We use VASP with LDA to calculate the density, mean nearest-neighbour distance, effective hole mass and formation energy of 14 crystals of four elements. The table shows the results.

| crystal | structure | density (g/cm³) | mean nearest-neighbour distance (Å) | hole mass (mₑ) | formation energy (eV/atom) |
|---|---|---|---|---|---|
| TaNbH2O6 | R-3 | 7.08 | 1.55 | 0.74 | −2.38 |
| SiGeSnN4 | P2_1/m | 5.11 | 1.80 | 1.66 | −0.55 |
| Si2SnPbO8 | Pmmm | 6.95 | 1.84 | 1.39 | −2.22 |
| SiGeSn2O8 | Immm | 6.36 | 1.85 | 1.30 | −2.25 |
| AlInCu2O4 | P2/m | 6.05 | 1.86 | 1.09 | −1.85 |
| Lu2AlGaO6 | P-6m2 | 7.97 | 1.94 | 1.17 | −3.38 |
| Al2GaIn3N6 | P31m | 5.98 | 1.95 | 0.39 | −0.71 |
| Sr2CaTi3O9 | Cmmm | 4.90 | 2.08 | 1.09 | −3.57 |
| ZrTiPb2O6 | P4/mmm | 8.36 | 2.12 | 0.41 | −2.71 |
| Al3InSb2As2 | Fmm2 | 4.59 | 2.53 | 0.14 | −0.23 |
| Rb2LiBiCl6 | P4/mmm | 3.52 | 2.72 | 0.20 | −1.67 |
| Mg3Cd4HgTe8 | Pm | 5.49 | 2.77 | 0.21 | −0.50 |
| Cs2Pb2Br3Cl3 | Cm | 4.68 | 2.98 | 0.19 | −1.58 |
| Cs2SnPbI6 | P4/m | 5.10 | 3.22 | 0.10 | −1.27 |

Most crystals follow one pattern here: the larger the effective hole mass, the smaller the mean nearest-neighbour distance. Compared with TaNbH2O6, SiGeSn2O8 goes against the trend. It has a larger effective hole mass, 1.30 mₑ instead of 0.74 mₑ, and still its mean nearest-neighbour distance of 1.85 Å is larger than the 1.55 Å of TaNbH2O6. Likewise, Mg3Cd4HgTe8 does not follow the tendency when we compare it with Al3InSb2As2. Its effective hole mass is larger, 0.21 mₑ against 0.14 mₑ, but its mean nearest-neighbour distance is larger, 2.77 Å against 2.53 Å. The effective hole mass ranges from 0.10 mₑ for Cs2SnPbI6 up to 1.66 mₑ for SiGeSnN4.